Volumes per atom across crystals that contain yttrium

This table holds calculated values of volumes per atom for 15 crystals that contain yttrium. The calculations used SevenNet-l3i5 and were run in SevenNet 0.13.0. The mean atomic mass column is computed from the chemical formula alone.

```
crystal            volume per atom (Å³)  mean atomic mass (u)
YGa6 (Pm-3m)                      29.35                  72.5
Li2YInO4 (I-4m2)                  12.16                  35.2
YCuO2 (P6_3/mmc)                  15.73                  46.1
YMn2O4 (C2/c)                     13.47                  37.5
YSc2In2N5 (P1)                    12.85                  47.8
LuYSi2O7 (C2/c)                   13.06                  39.3
YNbPb2O6 (P4/mmm)                 15.29                  69.2
Y2ScAlO6 (P-6m2)                  13.00                  34.6
Y3ScS4 (Pm-3m)                    20.44                  55.0
LuYAl2O6 (P-3m1)                  11.75                  41.4
Y2CuO4 (I4/mmm)                   12.68                  43.6
YVSi2 (Pmc2_1)                    17.91                  49.0
Y2C (R-3m)                        23.13                  63.3
YH2F (P6/mmm)                     14.11                  27.5
Y4AlInN6 (Pmmn)                   13.60                  48.5
```

In most pairs of crystals, the one with the higher mean atomic mass also has the larger volume per atom. An exception appears between Y2CuO4 (mean atomic mass 43.6 u, volume per atom 12.68 Å³) and YH2F (mean atomic mass 27.5 u, volume per atom 14.11 Å³). The mean atomic mass is higher for Y2CuO4, but its volume per atom is smaller. The 8 crystals that contain oxygen have a mean volume per atom of 13.39 Å³, the others one of 18.77 Å³. Of all entries, YGa6 has the largest volume per atom, 29.35 Å³, and LuYAl2O6 the smallest, 11.75 Å³.